Crystals of space group P-62m compared by density of states near the Fermi level and volume per atom

For 10 crystals of space group P-62m, the density of states near the Fermi level and volume per atom listed here come from calculations with r2SCAN, carried out in VASP 6.6.1. The mean atomic mass listed in the table is not a result of the calculations. It follows directly from the chemical formula.

| crystal | DOS within 0.2 eV of the Fermi level (states/eV per atom) | mean atomic mass (u) | volume per atom (Å³) |
|---|---|---|---|
| Hf5Cd | 0.7 | 167 | 21.831 |
| LiHf5 | 1.1 | 150 | 21.375 |
| TaN | 0.1 | 97 | 11.415 |
| MnRhAs | 0.6 | 78 | 15.060 |
| LaZnNi | 0.7 | 88 | 19.692 |
| TiGaNi | 0.6 | 59 | 13.646 |
| Sc3TiO6 | 0.4 | 28 | 14.165 |
| Zr6NiGe2 | 1.0 | 83 | 19.700 |
| ZrZnSi | 0.3 | 62 | 16.503 |
| Hf3Cu4Ge2 | 0.3 | 104 | 15.337 |

There is a general trend linking the two properties. Crystals whose volume per atom is larger mostly have a density of states near the Fermi level that is higher too. The trend does not always hold. ZrZnSi has a larger volume per atom than TiGaNi (16.503 Å³ against 13.646 Å³), yet its density of states near the Fermi level is lower: 0.3 states/eV per atom compared with 0.6 states/eV per atom. Among the 3 entries that contain hafnium, the mean volume per atom is 19.514 Å³, while for the others it is 15.740 Å³. The volume per atom spans a range from 11.415 Å³ for TaN up to 21.831 Å³ for Hf5Cd.